## Crystals that contain silver and their calculated mean nearest-neighbour distance, formation energy and density of states near the Fermi level

The table gives the mean nearest-neighbour distance, formation energy and density of states near the Fermi level calculated for 20 crystals that contain silver. The calculations were performed with VASP at the PBEsol level.

| crystal | structure | mean nearest-neighbour distance (Å) | formation energy (eV/atom) | DOS within 0.2 eV of the Fermi level (states/eV per atom) |
|---|---|---|---|---|
| AgW2O6 | Fm-3m | 2.0136 | -1.847 | 0.16 |
| Ag6AsN | P-6m2 | 2.4602 | 0.548 | 0.41 |
| Al2NiCu4Ag | R3m | 2.4792 | -0.168 | 0.31 |
| KNiAgP2 | I-4m2 | 2.5180 | -0.177 | 0.48 |
| Ti6AgIr | Pm-3 | 2.5325 | -0.298 | 1.31 |
| In2Ni2Ag | P3m1 | 2.5614 | -0.082 | 0.57 |
| InFe2AgTe4 | I-42m | 2.5999 | 0.047 | 0.89 |
| Ni4AgAuSn2 | R3m | 2.6441 | 0.025 | 0.58 |
| Mn2CuAgSb2 | P-4m2 | 2.6982 | 0.194 | 0.54 |
| CuAgSn | I4mm | 2.7425 | 0.066 | 0.28 |
| AgPt | Pmmn | 2.7572 | -0.004 | 0.44 |
| Cu2Ag3AuSn2 | Amm2 | 2.7689 | -0.006 | 0.27 |
| Mg3Ag2P2Te | P4/mmm | 2.7785 | -0.320 | 0.40 |
| InAgAu2Sn | P-6m2 | 2.7843 | -0.125 | 0.35 |
| NiAg5Sn2 | Pmm2 | 2.8013 | -0.010 | 0.34 |
| Al3AgSn | Cm | 2.8076 | 0.064 | 0.40 |
| MnAg3 | Pmm2 | 2.8137 | 0.218 | 0.49 |
| AlAg3 | I4/mmm | 2.8156 | -0.095 | 0.30 |
| BaIn2AgIr | I4mm | 2.8455 | -0.217 | 0.58 |
| AgAu | WC type | 2.8560 | -0.044 | 0.29 |

Within this set, the density of states near the Fermi level and the mean nearest-neighbour distance appear to be unrelated. Among the crystals considered, Ti6AgIr has the highest density of states near the Fermi level, at 1.31 states/eV per atom, while the lowest density of states near the Fermi level, 0.16 states/eV per atom, is obtained for AgW2O6.